**Crystals that contain phosphorus and their density and mean nearest-neighbour distance**

The table below lists the density and mean nearest-neighbour distance of 18 crystals that contain phosphorus, calculated with MACE-MPA-0 in MACE 0.3.16. The mean atomic mass column needs no calculation of the crystal. The formula fixes it.

```
crystal      structure  density (g/cm³)  mean nearest-neighbour distance (Å)  mean atomic mass (u)
ScAl2GaP4       P4/mmm              3.6                                2.535                    37
Au2GeP2           Cmcm              8.7                                2.351                   106
Al3Ga3As4P2      P-4m2              4.0                                2.434                    54
AlIn4Sb3P2         R3m              5.0                                2.674                    91
LuPO4           P2_1/c              6.7                                1.669                    45
TiRuP            P-62m              7.2                                2.450                    60
Hg2PCl             R3m              6.6                                2.583                   117
Zn2Ge2Sb3P          C2              5.2                                2.482                    84
TaP4            P4/mmm              6.0                                2.287                    61
Cs2SiAsP          Ima2              3.9                                2.806                    80
MoSbP           Cmc2_1              7.8                                2.483                    83
Si2AsP3O14          P1              3.7                                1.588                    22
Al3In3As4P2       C222              4.3                                2.492                    66
AlSb2AsP2        I-4m2              4.2                                2.553                    68
Al4As2PN          Pmm2              3.3                                2.262                    38
GaPO4           Pmc2_1              4.8                                1.746                    27
Ca2MgP2O8         R-3m              3.3                                1.700                    23
ZrMoP            P-62m              7.6                                2.587                    73
```

The largest mean nearest-neighbour distance in the table belongs to Cs2SiAsP (2.806 Å), the smallest to Si2AsP3O14 (1.588 Å). As a rule, the larger the mean nearest-neighbour distance, the higher the mean atomic mass, though not without exceptions. One pair that goes against it is ScAl2GaP4 (mean nearest-neighbour distance 2.535 Å, mean atomic mass 37 u) and Au2GeP2 (mean nearest-neighbour distance 2.351 Å, mean atomic mass 106 u). ScAl2GaP4 has the larger mean nearest-neighbour distance, yet its mean atomic mass is lower. Take one more pair, AlSb2AsP2 and Zn2Ge2Sb3P. The mean nearest-neighbour distance is 2.553 Å for AlSb2AsP2 and 2.482 Å for Zn2Ge2Sb3P, so AlSb2AsP2 has the larger mean nearest-neighbour distance. Still, the mean atomic mass of AlSb2AsP2 (68 u) is lower than that of Zn2Ge2Sb3P (84 u). With 2.583 Å and 2.587 Å, Hg2PCl and ZrMoP are close in mean nearest-neighbour distance, yet their mean atomic mass is quite different, 117 u and 73 u.